Calculated distance to the site's neighbours and change in volume per atom of point defects in crystals that contain tellurium

The distance to the site's neighbours and change in volume per atom of 10 point defects in crystals that contain tellurium in this table come from CHGNet 0.3.0+D3(BJ) calculations in the chgnet package.

| crystal | crystal structure | defect | mean distance to neighbours (Å) | change in volume (%) |
|---|---|---|---|---|
| BiSb5Te6 | P3m1 | 20% Ge | 2.72 | -3.52 |
| Ga4Te3S | P3m1 | Fe-doped, −2% biaxial strain in the (0001) plane, cell of 32 atoms | 2.42 | -2.01 |
| BiTeF | P6_3mc | As-doped, cell of 24 atoms | 2.89 | -1.92 |
| MgZn2HgTe4 | P-4m2 | Cu-doped, cell of 32 atoms | 2.56 | -1.10 |
| Zn2TeSe | P-4m2 | 25% Sb | 2.58 | -0.80 |
| Sb2TeSe2 | R3m | 25% Bi, +2% biaxial strain in the (0001) plane | 2.98 | -0.66 |
| W2TeSe2S | P3m1 | 12.5% P | 2.45 | -0.58 |
| Bi3SbTe6 | R3m | 11.1% Sn | 3.14 | -0.48 |
| BaSrMgTeO6 | F-43m | 8.33% N | 2.07 | 0.16 |
| MnAl2Te4 | I-42m | Pb-doped, cell of 28 atoms | 2.98 | 2.08 |

The distance to the site's neighbours is largest for Bi3SbTe6 with 11.1% Sn, at 3.14 Å, and smallest for BaSrMgTeO6 with 8.33% N, at 2.07 Å. Between the change in volume per atom and the distance to the site's neighbours of these crystals no clear connection appears. The 3 crystals that contain antimony have a mean distance to the site's neighbours of 2.95 Å, the others one of 2.56 Å.